Calculated net spin moment per atom and density of states near the Fermi level of crystals that contain selenium

The table lists the net spin moment per atom and density of states near the Fermi level of 10 crystals that contain selenium. All values were calculated with LDA in CP2K. The crystal structures were relaxed beforehand with PBEsol.

```json
[
  {"crystal": "MnZnSe2", "structure": "P-3m1", "net moment per atom (μB)": 1.2, "DOS within 0.2 eV of the Fermi level (states/eV per atom)": 0.244},
  {"crystal": "La2FeP2Se", "structure": "P-6m2", "net moment per atom (μB)": 0.7, "DOS within 0.2 eV of the Fermi level (states/eV per atom)": 0.635},
  {"crystal": "La2CoP2Se", "structure": "P-6m2", "net moment per atom (μB)": 0.5, "DOS within 0.2 eV of the Fermi level (states/eV per atom)": 1.015},
  {"crystal": "MnGaCu2Se4", "structure": "I-4", "net moment per atom (μB)": 0.5, "DOS within 0.2 eV of the Fermi level (states/eV per atom)": 0.313},
  {"crystal": "V3Sb2Se3", "structure": "P-62m", "net moment per atom (μB)": 0.4, "DOS within 0.2 eV of the Fermi level (states/eV per atom)": 0.798},
  {"crystal": "V2SeO2", "structure": "I4_1md", "net moment per atom (μB)": 0.4, "DOS within 0.2 eV of the Fermi level (states/eV per atom)": 0.885},
  {"crystal": "Co3Sn2SeS", "structure": "R3m", "net moment per atom (μB)": 0.1, "DOS within 0.2 eV of the Fermi level (states/eV per atom)": 0.622},
  {"crystal": "Cr2TeSe", "structure": "Amm2", "net moment per atom (μB)": 0.0, "DOS within 0.2 eV of the Fermi level (states/eV per atom)": 0.680},
  {"crystal": "Co3Si2SeS", "structure": "R3m", "net moment per atom (μB)": 0.0, "DOS within 0.2 eV of the Fermi level (states/eV per atom)": 0.661},
  {"crystal": "VGaSe4", "structure": "Cmmm", "net moment per atom (μB)": 0.0, "DOS within 0.2 eV of the Fermi level (states/eV per atom)": 0.573}
]
```

No systematic trend links the density of states near the Fermi level to the net spin moment per atom in this set.